**Calculated defect formation energy, maximum shift of a host atom and outward shift of the neighbours, point defects in crystals that contain gallium**

We calculate defect formation energy, maximum shift of a host atom and outward shift of the neighbours for 10 point defects in crystals that contain gallium with MACE-MPA-0, running MACE, and list the results below.

| crystal | crystal structure | defect | defect formation energy (eV) | max. shift of a host atom (Å) | mean outward shift of neighbours (Å) |
|---|---|---|---|---|---|
| Ga3As2P | P3m1 | P-on-Ga antisite (site 2 of 6), cell of 36 atoms | 2.17 | 0.11 | 0.0 |
| AlGaIn2S6 | R3 | Ga-on-In antisite (site 2 of 2), cell of 30 atoms | 0.12 | 0.12 | -0.1 |
| Al2Ga2GeO8 | C2/m | O vacancy (next to 2 Al and 1 Ge), cell of 25 atoms | 5.40 | 0.20 | 0.1 |
| Al3GaIn2N6 | P3m1 | In-on-Al antisite (site 2 of 3), cell of 36 atoms | 2.90 | 0.24 | 0.2 |
| Al3Ga3AsP5 | Cm | P vacancy (site 2 of 5), cell of 23 atoms | 2.89 | 0.43 | -0.3 |
| Zn2Al3GaO8 | R-3m | O vacancy (next to 3 Al and 1 Zn), cell of 27 atoms | 6.36 | 0.47 | -0.1 |
| Ga3InO6 | Cm | O vacancy (site 6 of 6), cell of 29 atoms | 4.71 | 0.35 | -0.1 |
| Ga3In2Sb2As3 | R3m | Ga-on-Sb antisite (next to 3 Ga and 1 In), cell of 30 atoms | 0.78 | 0.16 | -0.2 |
| AlGa2In2As5 | R3m | In-on-As antisite (next to 1 Al and 3 In), cell of 40 atoms | 1.97 | 0.23 | 0.1 |
| Nb4GaSe8 | F-43m | Nb vacancy, cell of 25 atoms | 2.51 | 0.14 | 0.0 |

We find no clear link between the maximum shift of a host atom and the outward shift of the neighbours for these crystals. The In-on-Al antisite in Al3GaIn2N6 has the largest outward shift of the neighbours in the table, at 0.2 Å, and the P vacancy in Al3Ga3AsP5 the smallest, at -0.3 Å. The defects are neutral, and their energies refer to atoms exchanged with the pure elements.